**Crystals of space group Cmcm and their effective hole mass and effective electron mass**

The effective hole mass and effective electron mass in this table came from PBEsol calculations run in VASP 6.6.1, one for each of the 9 crystals of space group Cmcm.

| crystal | hole mass (mₑ) | electron mass (mₑ) |
|---|---|---|
| Li4SiO4 | 2.671 | 0.6 |
| Li4GeO4 | 1.911 | 0.6 |
| ScBiSO2 | 1.039 | 0.5 |
| Li4SnO4 | 1.457 | 0.5 |
| Li4PbO4 | 1.705 | 0.5 |
| CsNaCl2 | 1.389 | 0.4 |
| CdAgPO4 | 1.484 | 0.3 |
| TlAg2I3 | 0.754 | 0.2 |
| CsLuCdSe3 | 0.430 | 0.2 |

Li4SiO4 stood out with the largest effective hole mass of the set, 2.671 mₑ, and CsLuCdSe3 with the smallest effective hole mass, 0.430 mₑ. There was a rough trend: a larger effective electron mass tended to come with a larger effective hole mass.

Take ScBiSO2 and CdAgPO4. ScBiSO2 had a larger effective electron mass (0.5 mₑ vs. 0.3 mₑ) but a smaller effective hole mass (1.039 mₑ vs. 1.484 mₑ), which went against the trend. In the series Li4SiO4 2.671 mₑ, Li4GeO4 1.911 mₑ, Li4SnO4 1.457 mₑ, Li4PbO4 1.705 mₑ, with only one element changed down a group, the effective hole mass did not rise or fall all the way through.